Substitution energy, distance to the site's neighbours and change in volume per atom of point defects in crystals that contain cobalt

The table below lists substitution energy, distance to the site's neighbours and change in volume per atom for 14 point defects in crystals that contain cobalt, calculated with PBEsol in VASP 6.6.1.

```
crystal    crystal structure                      defect  substitution energy (eV)  mean distance to neighbours (Å)  change in volume (%)
Co4Si3Ge                  R3  In-doped, cell of 32 atoms                      1.70                             2.63                 2.035
CoS2                    Pa-3  Cl-doped, cell of 24 atoms                      0.71                             2.39                 0.752
CoNiSi4               P4/nmm  Ge-doped, cell of 48 atoms                      0.70                             2.56                 0.482
Al7Co                    P-1  Ni-doped, cell of 32 atoms                     -0.18                             2.71                 0.292
CoNi3Si8                Cmmm  Ru-doped, cell of 24 atoms                      0.31                             2.38                 2.152
Al6CoNi                P-6m2  Pt-doped, cell of 32 atoms                     -0.82                             2.66                 1.502
CoNiB2                  C2/m  Cu-doped, cell of 24 atoms                      1.24                             2.18                 0.729
TiAlCo4                F-43m  In-doped, cell of 24 atoms                      1.01                             2.79                 2.165
Zr4Co7Si6              Im-3m   W-doped, cell of 34 atoms                      2.41                             2.67                -1.355
ZrCoSb          half-Heusler  Sn-doped, cell of 24 atoms                      1.03                             2.64                 0.294
TaNbCo6               P4/mmm  Mo-doped, cell of 32 atoms                      0.76                             2.50                -0.518
TaCo2            cubic Laves  Au-doped, cell of 24 atoms                      1.19                             2.46                 2.604
ZnCo2S4               spinel  Al-doped, cell of 28 atoms                     -0.39                             2.28                 0.014
CoCuSi4                 R-3m  Fe-doped, cell of 24 atoms                      0.04                             2.29                -0.260
```

Substitution energy and distance to the site's neighbours do not appear to be connected in any clear way here. Among the 3 crystals that contain aluminium, the mean substitution energy is 0.00 eV, compared with 0.88 eV for the remaining ones.

Here the defects carry no charge, and the energies assume that atoms are exchanged with the pure elements.